Computed density and volume per atom for crystals with the half-Heusler structure

The table lists the density and volume per atom of 14 crystals with the half-Heusler structure, calculated with HSE06 in the unnamed code. Mean atomic masses follow directly from the formulas and are not calculation results.

| crystal | density (g/cm³) | mean atomic mass (u) | volume per atom (Å³) |
|---|---|---|---|
| PtRhSi | 12.345 | 108.7 | 14.62 |
| PdPtSi | 11.980 | 109.9 | 15.23 |
| CoPtSi | 11.618 | 94.0 | 13.44 |
| InAuPd | 11.040 | 139.4 | 20.97 |
| TiPtGe | 10.053 | 105.2 | 17.37 |
| InAuSn | 9.738 | 143.5 | 24.47 |
| PtSiGe | 9.683 | 98.6 | 16.91 |
| InNiSn | 8.306 | 97.4 | 19.47 |
| InCuSn | 7.552 | 99.0 | 21.77 |
| ZrNiGe | 7.412 | 74.2 | 16.62 |
| TiNiGe | 6.763 | 59.7 | 14.67 |
| LiInSn | 5.856 | 80.2 | 22.73 |
| MgZnSi | 3.450 | 39.3 | 18.90 |
| MgBeC | 2.549 | 15.1 | 9.84 |

- In most cases, the higher the density, the higher the mean atomic mass.
- PtRhSi runs against this trend: its density is higher than that of InAuSn (12.345 g/cm³ against 9.738 g/cm³), yet its mean atomic mass is lower (108.7 u against 143.5 u).
- The atoms in InAuSn take up more room than those in PtRhSi, at 24.47 Å³ per atom against 14.62 Å³. That is why InAuSn is the less dense crystal despite its heavier atoms.
- A further departure occurs for CoPtSi and InCuSn: although CoPtSi has a higher density (11.618 g/cm³ versus 7.552 g/cm³), its mean atomic mass (94.0 u) is lower than that of InCuSn (99.0 u).
- Although the atoms of InCuSn are heavier, its density is below that of CoPtSi. Its volume per atom of 21.77 Å³, compared with 13.44 Å³ for CoPtSi, accounts for this.
- Grouping the crystals by whether they contain platinum gives a mean density of 11.136 g/cm³ for the 5 that do and 6.963 g/cm³ for the others.